The 11 point defects in crystals that contain aluminium in the following table are characterised by their substitution energy and maximum gap near the Fermi level, each value being the result of a calculation with PBEsol in ABINIT 10.8.3.

| crystal | crystal structure | defect | substitution energy (eV) | max. gap near the Fermi level (eV) |
|---|---|---|---|---|
| AlGa3O6 | R3 | In-doped, cell of 40 atoms | 4.447 | 2.921 |
| AlBiO3 | R3c | Hg-doped, cell of 40 atoms | 9.284 | 2.141 |
| Al2AsP | Cm | Ga-doped, −3.6% biaxial strain in the (11-20) plane, cell of 36 atoms | 0.343 | 0.668 |
| AlGa3P4 | P-42m | Ge-doped, +2.4% biaxial strain in the (001) plane, cell of 32 atoms | 1.683 | 0.960 |
| Al2Ga3As2P3 | R3m | In-doped, cell of 30 atoms | 0.503 | 1.009 |
| AlGa2In3N6 | P3m1 | Ge-doped, cell of 36 atoms | -0.543 | 0.308 |
| AlInP2 | I-42d | Ge-doped, cell of 32 atoms | 1.080 | 0.858 |
| AlGa3In2N6 | Cm | Ge-doped, cell of 36 atoms | 0.267 | 1.179 |
| Al4GaP5 | R3m | Si-doped, cell of 30 atoms | 2.413 | 0.959 |
| AlGa2InO6 | R3 | Cd-doped, cell of 40 atoms | 7.086 | 2.004 |
| AlGa2InP4 | P-42m | Si-doped, cell of 32 atoms | 1.375 | 1.243 |

The substitution energy broadly follows the maximum gap near the Fermi level, so that crystals whose maximum gap near the Fermi level is larger tend to have a substitution energy that is higher too. The tendency does not hold everywhere. Compared with Ge-doped AlInP2, Ge-doped AlGa3In2N6 has the larger maximum gap near the Fermi level (1.179 eV against 0.858 eV) but a substitution energy that is lower, 0.267 eV against 1.080 eV. The comparison of In-doped Al2Ga3As2P3 with Si-doped Al4GaP5 also runs against the trend. With a maximum gap near the Fermi level of 1.009 eV, In-doped Al2Ga3As2P3 exceeds the 0.959 eV of Si-doped Al4GaP5 and thus has the larger maximum gap near the Fermi level, but its substitution energy (0.503 eV) is lower than the value of 2.413 eV obtained for Si-doped Al4GaP5. The largest maximum gap near the Fermi level in the table belongs to In-doped AlGa3O6 and the smallest to Ge-doped AlGa2In3N6, the two values being 2.921 eV and 0.308 eV. Averaged over the 3 crystals that contain oxygen, the maximum gap near the Fermi level comes to 2.355 eV, compared with 0.898 eV for the remainder.

The energies of the defects, all of them neutral, are stated for atoms exchanged with the pure elements.